# Computed mean nearest-neighbour distance, minimum optical phonon frequency and maximum zone-centre phonon frequency without LO shift of crystals that contain zirconium

The table lists mean nearest-neighbour distance, minimum optical phonon frequency and maximum zone-centre phonon frequency without LO shift for 15 crystals that contain zirconium. All values were calculated with r2SCAN in the unnamed code.

```
crystal       structure  mean nearest-neighbour distance (Å)  min. optical phonon at Γ (cm⁻¹)  max. phonon at Γ, no LO shift (cm⁻¹)
YZrHf2             Pmm2                                 3.19                               74                                 173.0
ZrGeO4            P-4m2                                 1.94                              -59                                 712.9
Zr2TiNbN4        P4/mmm                                 2.23                              150                                 548.4
Ba3ZrPb2O9        P-3m1                                 2.29                              -32                                 749.0
ZrTi2NbN4          P4mm                                 2.11                              147                                 606.4
ZrTiC2             R-3m                                 2.24                              212                                 695.7
ZrC           NiAs type                                 2.35                              207                                 615.3
ZrTiO4           Pmc2_1                                 1.90                               32                                 979.4
ZrMo2       cubic Laves                                 2.84                              172                                 323.4
ZrVN             P4/nmm                                 2.11                              174                                 501.7
Sr6ZrO8           Fm-3m                                 2.35                               70                                 571.5
ZrTi4N5            I4/m                                 2.09                              166                                 623.6
ZrTiPb2O6            Cm                                 2.01                               32                                 718.1
ZrHfO4           P4/mmm                                 2.19                             -233                                 700.0
ZrGeO4           Pmn2_1                                 1.94                              115                                 810.6
```

Sorting by the mean nearest-neighbour distance roughly sorts the crystals by the maximum zone-centre phonon frequency without LO shift in reverse. One exception involves Ba3ZrPb2O9 and ZrTi4N5. Of the two, Ba3ZrPb2O9 has the larger mean nearest-neighbour distance, 2.29 Å to 2.09 Å. Its maximum zone-centre phonon frequency without LO shift, at 749.0 cm⁻¹, is higher than the 623.6 cm⁻¹ of ZrTi4N5. Of all entries, YZrHf2 has the largest mean nearest-neighbour distance (3.19 Å). ZrTiO4 has the smallest (1.90 Å). Negative frequencies in the phonon table stand for imaginary frequencies. An imaginary frequency means the structure is not stable in this form.